We calculate the effective hole mass and volume per atom of 14 crystals that contain calcium with LDA in GPAW 26.7.0 and collect the values in the table below.

| crystal | structure | hole mass (mₑ) | volume per atom (Å³) |
|---|---|---|---|
| Ca2ScTaO6 | Fm-3m | 1.2 | 12.331 |
| Ca2MgC3N6 | C2/m | 0.9 | 12.495 |
| CaMgO2 | R-3m | 0.9 | 11.046 |
| Ca4SiI3Br | P-43m | 0.5 | 37.749 |
| Ca4SiI4 | P-43m | 0.5 | 39.741 |
| Ca4SiBr4 | P-43m | 0.4 | 32.965 |
| Ca4SiIBr3 | P-43m | 0.4 | 35.092 |
| CaMg2P2 | P-3m1 | 0.3 | 20.469 |
| CaMgSe2 | P4/mmm | 0.3 | 22.262 |
| CaLiP | P-62m | 0.3 | 18.263 |
| SrCaMg4Sb4 | C2/m | 0.2 | 27.688 |
| CaMgCdSb2 | P3m1 | 0.2 | 26.581 |
| SrCaCd4P4 | C2/m | 0.2 | 21.657 |
| CaMg2Bi2 | P-3m1 | 0.1 | 28.387 |

Of all entries, Ca4SiI4 reaches the largest volume per atom (39.741 Å³), while CaMgO2 stays at the smallest (11.046 Å³). The volume per atom and the effective hole mass show no clear relation in this table. The mean volume per atom is 36.387 Å³ for the 4 crystals that contain silicon and 20.118 Å³ for all others.